For 12 crystals of 5 elements, the mean nearest-neighbour distance and effective hole mass were calculated with PBE, using VASP, and are given below.

```
crystal         structure  mean nearest-neighbour distance (Å)  hole mass (mₑ)
RbZn2BBr2O3           R32                                1.979            2.14
YScAl2Ga4N8         I-4m2                                1.967            1.52
BaLiScTeO6          F-43m                                2.114            0.96
SrLi2TaNbO7          I4mm                                2.045            1.65
CsHf2AlS5O           Amm2                                2.321            0.88
Mg3Zn2CdHg2Te8         C2                                2.746            0.21
Cs2CdPbBr3Cl3        Cmmm                                2.997            0.35
Al3Ga2Sb2As2P          Cm                                2.486            0.30
CdHgSb2S4Cl2       Pmn2_1                                2.541            1.45
Al3GaIn2P5N          P31m                                2.246            0.27
SrCaWMoO8             I-4                                1.922            2.53
Ge8Sn4Te8Se3S        P3m1                                2.826            0.15
```

- Where the mean nearest-neighbour distance was larger, the effective hole mass was usually smaller.
- One counterexample was CdHgSb2S4Cl2, whose mean nearest-neighbour distance of 2.541 Å was larger than that of Al3GaIn2P5N, at 2.246 Å. Its effective hole mass, 1.45 mₑ, was nevertheless larger than the 0.27 mₑ found for Al3GaIn2P5N.
- Of the crystals in the table, Cs2CdPbBr3Cl3 had the largest mean nearest-neighbour distance, at 2.997 Å, and SrCaWMoO8 the smallest, at 1.922 Å.